### Degree of spin polarisation near the Fermi level and Fermi velocity of crystals of two elements

Calculations with SCAN in GPAW 26.7.0 gave the degree of spin polarisation near the Fermi level and Fermi velocity listed here for 12 crystals of two elements. Before these calculations, all structures had been relaxed with PBEsol. The mean atomic mass is not a calculated result but follows from the formula.

```
crystal             mean atomic mass (u)  degree of spin polarisation (%)  mean Fermi velocity (×10⁵ m/s)
MnAu (CsCl type)                     126                            30.63                           9.410
CoOs (CsCl type)                     125                            16.50                           5.845
TiAu (CsCl type)                     122                            15.00                           4.006
FePd (CsCl type)                      81                            71.78                           3.687
FePd (P4/mmm)                         81                            53.63                           5.470
FePd (NiAs type)                      81                            68.46                           3.532
NbCo (CsCl type)                      76                            21.20                           5.453
Fe2Pd (I4/mmm)                        73                            66.13                           3.525
MnZn3 (Cu3Au type)                    63                            40.33                           6.564
CoCu (CsCl type)                      61                            63.37                           3.614
FeNi (R-3m)                           57                            67.73                           3.959
CrB2 (P6/mmm)                         25                            57.69                           3.749
```

The degree of spin polarisation near the Fermi level is highest for FePd (CsCl type) (71.78 %) and lowest for TiAu (15.00 %). The degree of spin polarisation near the Fermi level and the Fermi velocity tend to move in opposite directions: a higher degree of spin polarisation near the Fermi level usually goes with a lower Fermi velocity.

Compare MnZn3 and TiAu: the degree of spin polarisation near the Fermi level is 40.33 % for MnZn3 and 15.00 % for TiAu, while the Fermi velocity is 6.564 ×10⁵ m/s and 4.006 ×10⁵ m/s. So the crystal with the higher degree of spin polarisation near the Fermi level here has the higher Fermi velocity. FePd (CsCl type) and Fe2Pd also break the tendency: FePd (CsCl type) has the higher degree of spin polarisation near the Fermi level (71.78 % against 66.13 %), yet its Fermi velocity is higher (3.687 ×10⁵ m/s against 3.525 ×10⁵ m/s).